Below are the maximum shift of a host atom and defect formation energy for 14 hydrogen interstitials, calculated with r2SCAN as implemented in VASP 6.6.1.

```
crystal    crystal structure                            defect  max. shift of a host atom (Å)  defect formation energy (eV)
Cu3Au             Cu3Au type  H interstitial, cell of 33 atoms                           0.03                          0.34
Pt                       fcc  H interstitial, cell of 28 atoms                           0.03                          0.71
Rh                       fcc  H interstitial, cell of 28 atoms                           0.04                          0.29
ZrNb3C2N2               P3m1  H interstitial, cell of 33 atoms                           0.05                          0.83
Al2Ni              CdI2 type  H interstitial, cell of 28 atoms                           0.06                          0.32
Na2H               CdI2 type  H interstitial, cell of 28 atoms                           0.08                         -0.13
ZrV2             cubic Laves  H interstitial, cell of 25 atoms                           0.11                         -0.90
ZrTa2C3                P-3m1  H interstitial, cell of 37 atoms                           0.11                          1.11
TiSb2                 I4/mcm  H interstitial, cell of 25 atoms                           0.17                          0.98
MgNiO2                  R-3m  H interstitial, cell of 29 atoms                           0.26                          2.23
C                    diamond  H interstitial, cell of 55 atoms                           0.34                          5.25
GaAlP2                  P3m1  H interstitial, cell of 37 atoms                           0.47                          2.07
Si2GeSn                 Pmm2  H interstitial, cell of 25 atoms                           0.53                          1.24
Al3As2P                I-4m2  H interstitial, cell of 31 atoms                           1.12                          2.07
```

There is a general tendency for the maximum shift of a host atom to be larger where the defect formation energy is higher, with some exceptions. The trend breaks for the H interstitial in Pt relative to the H interstitial in ZrV2, where a higher defect formation energy (0.71 eV rather than -0.90 eV) comes with a maximum shift of a host atom that is smaller, namely 0.03 Å rather than 0.11 Å. Taking only the 3 crystals that contain carbon, the average defect formation energy is 2.40 eV, compared with 0.84 eV for those that do not. The H interstitial in C has the highest defect formation energy in the table at 5.25 eV, while the H interstitial in ZrV2 has the lowest at -0.90 eV.

The defects are neutral, and their energies refer to atoms exchanged with the pure elements.